Calculated formation energy and Fermi velocity for crystals that contain tellurium

Below are formation energy and Fermi velocity for 11 crystals that contain tellurium. The values come from PBEsol calculations run in GPAW 26.7.0. No calculation went into the mean atomic mass. It is taken from the formula.

\begin{tabular}{lrrrr}
\hline
crystal & structure & mean atomic mass (u) & formation energy (eV/atom) & mean Fermi velocity (×10⁵ m/s) \\
\hline
LiGaTe2 & P3m1 & 83.0 & -0.4170 & 4.1 \\
CdPbTeS & Pmm2 & 119.8 & -0.3479 & 5.8 \\
In2TeS & P4/mmm & 97.3 & -0.3097 & 9.1 \\
HgPbTe2 & R-3m & 165.7 & -0.1905 & 7.0 \\
CoNiTe2 & P-3m1 & 93.2 & -0.1878 & 3.5 \\
VCuTeSe & Pmm2 & 80.3 & -0.1342 & 2.5 \\
ZnGeTe2 & R-3m & 98.3 & -0.1342 & 7.8 \\
BiTe & rock salt & 168.3 & -0.0694 & 12.3 \\
CuSbTe2 & R-3m & 110.1 & -0.0252 & 8.8 \\
CuAuTe2 & R-3m & 128.9 & -0.0139 & 8.6 \\
FeCuTeSe & R3m & 81.5 & 0.0187 & 3.6 \\
\hline
\end{tabular}

As a rule, where the Fermi velocity is higher, the mean atomic mass is higher too. The tendency does not always hold. For In2TeS, the Fermi velocity is higher than for HgPbTe2 (9.1 ×10⁵ m/s against 7.0 ×10⁵ m/s), and still its mean atomic mass is lower (97.3 u against 165.7 u). BiTe has the highest Fermi velocity in the table, 12.3 ×10⁵ m/s. VCuTeSe has the lowest, 2.5 ×10⁵ m/s.